### Crystals of space group Cm: bulk modulus, volume per atom, minimum optical phonon frequency and Young's modulus

We ran PBEsol calculations in Quantum ESPRESSO on 9 crystals of space group Cm, and the table shows the resulting bulk modulus, volume per atom, minimum optical phonon frequency and Young's modulus.

| crystal | bulk modulus (GPa) | volume per atom (Å³) | min. optical phonon at Γ (cm⁻¹) | Young's modulus (GPa) |
|---|---|---|---|---|
| AlGaInN3 | 173.04 | 12.3 | 135 | 226.2 |
| AlGa2P2N | 105.40 | 16.7 | 109 | 150.8 |
| MgCd2Te2Se | 42.75 | 31.7 | 38 | 37.0 |
| GeSnS2 | 49.32 | 21.5 | 56 | 74.5 |
| In2Se2S | 24.55 | 27.5 | 22 | 32.2 |
| MgCd3Se2S2 | 55.16 | 25.9 | 38 | 44.3 |
| Al2Se2S | 32.05 | 23.4 | 51 | 49.8 |
| Ga2Se2S | 33.65 | 23.2 | 44 | 53.0 |
| YSc2InN4 | 187.00 | 12.3 | 122 | 289.4 |

Of all the crystals in the table, AlGaInN3 has the highest minimum optical phonon frequency at 135 cm⁻¹, while In2Se2S has the lowest at 22 cm⁻¹. On the whole, the minimum optical phonon frequency follows the Young's modulus: where the Young's modulus is higher, the minimum optical phonon frequency tends to be higher too. One exception to this is Ga2Se2S, which has a higher Young's modulus than Al2Se2S (53.0 GPa against 49.8 GPa), yet its minimum optical phonon frequency of 44 cm⁻¹ is lower than the 51 cm⁻¹ of Al2Se2S. The series Al2Se2S 51 cm⁻¹, Ga2Se2S 44 cm⁻¹, In2Se2S 22 cm⁻¹ replaces one element by the next heavier one in its group, and the minimum optical phonon frequency decreases each time. Averaged over the 3 crystals that contain nitrogen, the minimum optical phonon frequency is 122 cm⁻¹, compared with 42 cm⁻¹ for the rest.